For 7 crystals of space group Pna2_1 that contain nitrogen, the lattice parameter a and lattice parameter b were calculated with MACE-MPA-0 using MACE, and the results are collected below. Unlike the other columns, the mean atomic mass is not computed but simply read off from the formula.

| crystal | a (Å) | b (Å) | mean atomic mass (u) |
|---|---|---|---|
| ZnSiN2 | 5.28 | 6.3407 | 30 |
| MnSiN2 | 5.32 | 6.5928 | 28 |
| GaAlN2 | 5.48 | 6.3297 | 31 |
| ZnGeN2 | 5.53 | 6.5158 | 42 |
| MgGeN2 | 5.60 | 6.6433 | 31 |
| GaInN2 | 5.85 | 6.8050 | 53 |
| MgSnN2 | 5.98 | 6.9169 | 43 |

Looking at the lattice parameter a, ZnSiN2 is at the low end of the table with 5.28 Å and MgSnN2 at the high end with 5.98 Å. As a rule, the mean atomic mass and the lattice parameter a go up together here, though not in every case. ZnSiN2 and MnSiN2 go against this: ZnSiN2 has a mean atomic mass of 30 u and MnSiN2 one of 28 u, but the lattice parameter a is 5.28 Å for ZnSiN2 and 5.32 Å for MnSiN2, so that of ZnSiN2 is smaller.